All values of volume per atom, elastic constant C11, minimum optical phonon frequency and elastic constant C13 in the table refer to 13 crystals of three elements and were computed with MACE 0.3.16 at the MACE-MPA-0 level.

| crystal | structure | volume per atom (Å³) | C11 (GPa) | min. optical phonon at Γ (cm⁻¹) | C13 (GPa) |
|---|---|---|---|---|---|
| MgZnSe2 | P6_3mc | 25.5 | 80.73 | 35.57 | 30.9 |
| TaMo7N8 | P3m1 | 10.1 | 523.64 | 47.69 | 291.0 |
| La5AlO9 | R3 | 16.0 | 153.61 | 47.98 | 77.7 |
| GaAlSb2 | P3m1 | 29.9 | 87.13 | 50.75 | 27.5 |
| AlCuPt6 | P4/mmm | 14.9 | 276.61 | 70.65 | 189.1 |
| TaGaC2 | R3m | 13.4 | 258.52 | 81.04 | 108.5 |
| NbVO4 | P-42_1m | 11.7 | 235.52 | 82.03 | 139.0 |
| ZrWN | P3m1 | 13.8 | 300.82 | 83.60 | 147.8 |
| FeNi3Pd2 | P4mm | 12.7 | 291.47 | 88.91 | 158.1 |
| AlGa2P3 | I-4m2 | 20.8 | 150.49 | 91.12 | 66.7 |
| TiCdN2 | I-42d | 14.1 | 193.85 | 94.71 | 120.2 |
| Ni4SiGe3 | R3 | 12.5 | 181.27 | 103.70 | 108.6 |
| TaNiSi4 | R-3m | 14.6 | 178.63 | 105.28 | 105.3 |

The elastic constant C11 ranges from 80.73 GPa for MgZnSe2 to 523.64 GPa for TaMo7N8. Across the table, the elastic constant C11 generally follows the elastic constant C13: where the elastic constant C13 is higher, the elastic constant C11 is usually higher too. For AlCuPt6 and ZrWN the tendency does not hold. With 189.1 GPa, the elastic constant C13 of AlCuPt6 is higher than the 147.8 GPa of ZrWN, yet its elastic constant C11, 276.61 GPa, is lower than 300.82 GPa.